**Computed net spin moments per atom across crystals that contain manganese**

The table lists the net spin moments per atom of 16 crystals that contain manganese, calculated with revPBE in Quantum ESPRESSO 7.5. The crystal structures were relaxed beforehand with PBEsol. The mean atomic mass is not a calculated result but follows from the formula.

| crystal | structure | net moment per atom (μB) | mean atomic mass (u) |
|---|---|---|---|
| MnFe2Pd4Pt5 | Pmm2 | 1.086 | 130.6 |
| MnHg | CsCl type | 0.000 | 127.8 |
| MnPt | P4/mmm | 0.000 | 125.0 |
| BaMnBiP | I4/mmm | 0.000 | 108.1 |
| LaMn2Ag3 | P6/mmm | 1.199 | 95.4 |
| Mn2FeTe3 | R-3c | 1.397 | 91.4 |
| MnCd4Se5 | R3m | 0.500 | 89.9 |
| BaMnSbP | I4/mmm | 0.000 | 86.3 |
| Mn2CoNi5 | Pmmm | 1.208 | 57.8 |
| MnFeNi2 | Pmmm | 0.000 | 57.0 |
| Cs2MnTlH6 | Fm-3m | 0.392 | 53.1 |
| MnCd2O4 | I4/mmm | 0.000 | 49.1 |
| MnFeCo6Si8 | R3 | 0.154 | 43.1 |
| MnCo3Si4 | R3 | 0.216 | 43.0 |
| MnFe7B4 | Cmm2 | 1.065 | 40.8 |
| Mn2NF | R-3m | 1.023 | 35.7 |

Across the table, the mean atomic mass says little about the net spin moment per atom. With almost equal mean atomic masses of 91.4 u and 89.9 u, the crystals Mn2FeTe3 and MnCd4Se5 still differ in net spin moment per atom, at 1.397 μB and 0.500 μB.